For 11 films that contain gallium, we calculated the ionisation energy and electron affinity with LDA as implemented in VASP. Before these calculations, the structures were relaxed with r2SCAN, which is a different method.

| crystal | crystal structure | film | ionisation energy (eV) | electron affinity (eV) |
|---|---|---|---|---|
| Al2GaAs3(11-20) | P3m1 | 6.0 Å | 5.5 | 5.155 |
| Ga3As2P(100) | I-4m2 | 6.0 Å | 5.3 | 5.103 |
| GaInAs2(11-20) | R3m | 6.2 Å | 5.2 | 4.867 |
| Al2Ga3InSb6(010) | Cm | 6.6 Å | 4.9 | 4.860 |
| Ga5AsP3N(100) | Imm2 | 7.5 Å | 5.1 | 4.731 |
| GaIn2Sb3(010) | Imm2 | 20.3 Å | 4.6 | 4.560 |
| GaAs(001) | Pa-3 | 10.4 Å | 5.0 | 4.460 |
| Al4GaSb5(010) | Imm2 | 10.9 Å | 5.0 | 4.410 |
| AlGa3InP5(11-20) | R3m | 7.8 Å | 5.6 | 4.370 |
| Ga2PN(11-20) | R3m | 3.5 Å | 5.9 | 3.631 |
| SrGaSiH(11-20) | P3m1 | 4.2 Å | 4.0 | 3.418 |

Across the table, the ionisation energy spans from 4.0 eV for SrGaSiH(11-20) up to 5.9 eV for Ga2PN(11-20). No consistent trend connects the ionisation energy with the electron affinity in this table. Separating the 4 crystals that contain phosphorus from the rest gives mean ionisation energy values of 5.5 eV and 4.9 eV, respectively.